### Maximum atomic spin moment, formation energy and lattice parameter b of crystals of space group Imm2 that contain gallium

We report the maximum atomic spin moment, formation energy and lattice parameter b of 8 crystals of space group Imm2 that contain gallium, calculated at the PBE+U level with VASP. The mean atomic mass comes from the formula alone and needs no calculation.

| crystal | max. spin moment of an atom (μB) | formation energy (eV/atom) | b (Å) | mean atomic mass (u) |
|---|---|---|---|---|
| Gd3Al10Ga2 | 7.0 | -0.247 | 12.89 | 58.7 |
| RbMnGaO4 | 3.1 | -1.892 | 8.99 | 39.2 |
| CsMnGaO4 | 3.1 | -1.907 | 9.28 | 45.9 |
| Rb2V2Ga2O7 | 1.8 | -2.088 | 8.99 | 40.3 |
| RbCrGaO4 | 2.0 | -2.089 | 8.89 | 38.7 |
| CsVGaO4 | 0.9 | -2.312 | 9.28 | 45.4 |
| SrMnGa4O8 | 4.7 | -2.360 | 9.13 | 39.2 |
| BaMnGa4O8 | 4.7 | -2.374 | 9.18 | 42.8 |

In this set, the lattice parameter b spans 8.89 Å (RbCrGaO4) to 12.89 Å (Gd3Al10Ga2). Crystals with a larger lattice parameter b tend to have a higher mean atomic mass as well. SrMnGa4O8 and Rb2V2Ga2O7 go against this trend: SrMnGa4O8 has the larger lattice parameter b of the two (9.13 Å against 8.99 Å), yet its mean atomic mass is lower (39.2 u against 40.3 u).